Calculated values (LDA, PySCF 2.15.1) of the minimum direct gaps for 19 crystals of three elements follow. Before these calculations, each structure was relaxed with PBE+D3(BJ). The mean atomic mass column follows directly from each formula.

| crystal | minimum direct gap (eV) | mean atomic mass (u) |
|---|---|---|
| HgIBr (P-4m2) | 0.731 | 135.8 |
| WTeS (R3m) | 1.672 | 114.5 |
| W2Se3S (Cm) | 1.331 | 106.1 |
| BiBrO (P4/nmm) | 2.042 | 101.6 |
| MoTeSe (R3m) | 1.332 | 100.8 |
| WMoSe4 (P-3m1) | 1.256 | 99.3 |
| W4Se3S5 (P1) | 1.105 | 94.4 |
| Hf3TeS5 (R3) | 1.050 | 91.5 |
| W2SeS3 (Pmc2_1) | 1.372 | 90.5 |
| Ga4TeSe3 (P3m1) | 0.270 | 80.4 |
| Pt3SnS8 (P-3m1) | 0.147 | 80.0 |
| SnSeS (P6_3mc) | 0.790 | 76.6 |
| Sn2SeS3 (Pmc2_1) | 0.630 | 68.8 |
| Sn2SeS3 (P3m1) | 0.929 | 68.8 |
| ZrHfS4 (P-3m1) | 1.306 | 66.3 |
| As4Se3S3 (Cm) | 0.778 | 63.3 |
| YScO3 (P3m1) | 3.921 | 36.4 |
| AlBP2 (P-6m2) | 0.804 | 24.9 |
| AlBN2 (P3m1) | 1.454 | 16.5 |

Minimum direct gap does not follow mean atomic mass in any clear way across these crystals. Minimum direct gap ranges from 0.147 eV for Pt3SnS8 to 3.921 eV for YScO3. The mean minimum direct gap is 0.624 eV among the 4 crystals that contain tin and 1.362 eV among the rest.